This table covers 6 films with (11-20) faces. Their band gap, maximum atomic spin moment and surface energy were calculated with PBE using GPAW.

| crystal | crystal structure | film | band gap (eV) | max. spin moment of an atom (μB) | surface energy (J/m²) |
|---|---|---|---|---|---|
| CoCu(11-20) | WC type | 7.5 Å | 0.000 | 1.9 | 1.923 |
| CrSi(11-20) | P6_3/mmc | 4.2 Å | 0.000 | 2.1 | 0.880 |
| VMnBi2(11-20) | P-3m1 | 8.4 Å | 0.000 | 3.7 | 0.745 |
| CrCuS2(11-20) | R3m | 3.5 Å | 0.000 | 2.7 | 0.401 |
| Co3Ge2(11-20) | P-6m2 | 7.9 Å | 0.000 | 1.1 | 1.422 |
| CoNiCu(11-20) | P3m1 | 6.3 Å | 0.000 | 1.9 | 2.052 |

CoNiCu(11-20) shows the highest surface energy in the table (2.052 J/m²), while CrCuS2(11-20) shows the lowest (0.401 J/m²). A larger maximum atomic spin moment goes, on the whole, with a lower surface energy. Compared with Co3Ge2(11-20), CoNiCu(11-20) has a larger maximum atomic spin moment, 1.9 μB against 1.1 μB. Even so, its surface energy of 2.052 J/m² is higher than that of Co3Ge2(11-20), 1.422 J/m². Averaged over the 3 crystals that contain cobalt, the surface energy is 1.799 J/m², against 0.675 J/m² for the rest.